### Crystals of four elements: longitudinal speed of sound, estimated Vickers hardness and effective hole mass

We calculated the longitudinal speed of sound, estimated Vickers hardness and effective hole mass of 8 crystals of four elements with PBEsol, using VASP, and collect the values below. Whether each of these crystals can actually be made is not settled by such calculations, and some are known only on paper.

```
crystal              longitudinal speed of sound (km/s)  estimated Vickers hardness (GPa)  hole mass (mₑ)
Al4GaSb2As3 (I-4m2)                               5.085                              5.25           0.178
Al3B2As3P2 (Imm2)                                 6.919                              8.51           0.269
Al3GaInP5 (R3m)                                   6.531                              6.57           0.327
Al4GaInAs6 (C222)                                 5.230                              5.64           0.181
Al2Ga3AsP4 (Cm)                                   6.298                              7.25           0.261
Al4InSb4P (I-4)                                   4.685                              4.46           0.198
B3SbAsP (P3m1)                                    7.534                             17.25           0.268
Al3SbAsP (C222_1)                                 5.746                              5.49           0.243
```

- Crystals with a larger effective hole mass mostly have a higher longitudinal speed of sound as well.
- An exception appears between Al3GaInP5 (effective hole mass 0.327 mₑ, longitudinal speed of sound 6.531 km/s) and B3SbAsP (effective hole mass 0.268 mₑ, longitudinal speed of sound 7.534 km/s). The effective hole mass is larger for Al3GaInP5, but its longitudinal speed of sound is lower.
- The effective hole mass is largest for Al3GaInP5 at 0.327 mₑ and smallest for Al4GaSb2As3 at 0.178 mₑ.